**Density and mean nearest-neighbour distance for crystals of space group P4/mmm that contain tellurium**

Here are density and mean nearest-neighbour distance for 9 crystals of space group P4/mmm that contain tellurium. The calculations used PBEsol and were carried out in VASP. Unlike the other columns, the mean atomic mass needs no calculation. It is fixed by the formula. Some crystals in this set exist only on paper. Calculations of this kind cannot tell which ones can be made.

```
crystal,density (g/cm³),mean atomic mass (u),mean nearest-neighbour distance (Å)
MoTe3O12,5.146,41.92,1.89
BaSnTeO2,6.280,83.13,2.52
Cd4Te2SeS,6.979,101.98,2.89
Cd3SnTe4,7.182,120.79,2.99
ZnCuTe2,7.553,96.03,2.76
Mn5CdTe,7.830,73.53,2.68
Pb4Te3Se,8.305,161.32,3.14
CdHg2SnTe4,8.479,142.84,3.00
CdHg3Te3Se,9.342,146.99,2.96
```

Where the mean atomic mass is higher, the mean nearest-neighbour distance is usually larger too. BaSnTeO2 and Mn5CdTe are one exception to this. The mean atomic mass of BaSnTeO2 is higher (83.13 u against 73.53 u). Its mean nearest-neighbour distance is smaller (2.52 Å against 2.68 Å). The mean nearest-neighbour distance ranges from 1.89 Å for MoTe3O12 to 3.14 Å for Pb4Te3Se.